Crystals of two elements: calculated shortest interatomic distance and volume per atom

The table below lists the shortest interatomic distance and volume per atom of 11 crystals of two elements, calculated with PBEsol in the unnamed code.

```
crystal    structure  shortest distance (Å)  volume per atom (Å³)
InCl3      ReO3 type                   2.51                 31.78
LuN      zinc blende                   2.20                 16.31
ZrV2     cubic Laves                   2.57                 15.92
Mo3Ir          Pm-3n                   2.47                 15.07
GaIr       CsCl type                   2.62                 13.77
HfO2       CdI2 type                   2.09                 13.42
RuP             Pnma                   2.34                 13.15
GaNi       CsCl type                   2.49                 11.86
WC             P-6m2                   2.19                 10.29
TiBe12        I4/mmm                   2.06                  8.46
VN         rock salt                   2.04                  8.45
```

Crystals with a larger shortest interatomic distance mostly have a larger volume per atom as well, though not in every case. One exception: GaIr has the larger shortest interatomic distance (2.62 Å against 2.20 Å for LuN), yet its volume per atom (13.77 Å³) is smaller than that of LuN (16.31 Å³). Close in shortest interatomic distance (2.51 Å vs. 2.49 Å), InCl3 and GaNi still differ clearly in volume per atom: 31.78 Å³ against 11.86 Å³.